For this screening we calculated the minimum optical phonon frequency and elastic constant C12 of 14 crystals of three elements using PET-OMat-S as implemented in UPET, and the results are collected in the table.

```
crystal            min. optical phonon at Γ (cm⁻¹)  C12 (GPa)
TiAlW (P-6m2)                               −127.2      103.9
Nb2AgRu3 (R-3m)                              −85.2      191.0
CdPbTe2 (P3m1)                                16.9       18.8
Gd2AgGe2 (P4/mbm)                             41.6       56.5
Zr2TaN3 (I4/mmm)                              44.8      267.7
EuPbTe2 (R-3m)                                45.9       19.8
Ga5B2N7 (R3m)                                 68.2      231.6
ZrAgGe2 (P4/nmm)                              73.4       92.8
Cu6PtAs (Fm-3m)                               83.3      132.5
ZnAl3Ni4 (P4/mmm)                            107.2      140.9
Ni3HgC (Pm-3m)                               109.8      136.0
MnCrSe2 (P-3m1)                              125.8       23.1
FeNi2Mo (P4/mmm)                             142.7       76.2
TaNbW2 (F-43m)                               151.0      182.7
```

There is no clear link between the minimum optical phonon frequency and the elastic constant C12 in these results. The minimum optical phonon frequency spans from −127.2 cm⁻¹ for TiAlW up to 151.0 cm⁻¹ for TaNbW2. Of all the crystals, 3 contain nickel. Their mean minimum optical phonon frequency is 119.9 cm⁻¹, against 39.9 cm⁻¹ for the remaining ones. In the phonon table, a negative frequency stands for an imaginary one. It means the structure is not stable in this form.